The table below lists the electron affinity, ionisation energy and band gap of 10 sheets that contain platinum. I calculated all values with HSE06@PBE in GPAW 26.7.0. Before these calculations, I relaxed the crystal structures with PBE+D3(BJ).

\begin{tabular}{lrrrr}
\hline
crystal & form & electron affinity (eV) & ionisation energy (eV) & band gap (eV) \\
\hline
PtTe2 & turned 180°, Te over Te & 4.17 & 4.8 & 0.62 \\
PtSe2 & parallel, Se over Se & 4.32 & 5.7 & 1.35 \\
PtS2 & parallel, S over Pt & 4.51 & 6.5 & 1.98 \\
HfPt2Se6 & 2 layers & 4.52 & 5.6 & 1.05 \\
HfPtSe4 & 2 layers & 4.57 & 5.6 & 0.98 \\
PtSnS4 & 3 layers & 4.68 & 6.5 & 1.86 \\
Hf4PtSe2S8 & single layer & 4.71 & 6.3 & 1.61 \\
PdPtCl4 & 2 layers & 4.95 & 7.4 & 2.44 \\
HfPtS4 & 3 layers & 4.95 & 6.4 & 1.50 \\
PtO2 & turned 180°, O over a deeper O & 5.13 & 8.2 & 3.04 \\
\hline
\end{tabular}

The band gap ranges from 0.62 eV for PtTe2 to 3.04 eV for PtO2. On the whole, the ionisation energy is higher where the band gap is larger, though not in every case. The tendency does not hold for Hf4PtSe2S8 and HfPtS4. The band gap of Hf4PtSe2S8 is 1.61 eV and that of HfPtS4 is 1.50 eV, but the ionisation energy of Hf4PtSe2S8, 6.3 eV, is lower than the 6.4 eV of HfPtS4. If I take the 4 crystals that contain selenium, their band gaps average 1.25 eV. For the rest of the table the average is 1.91 eV.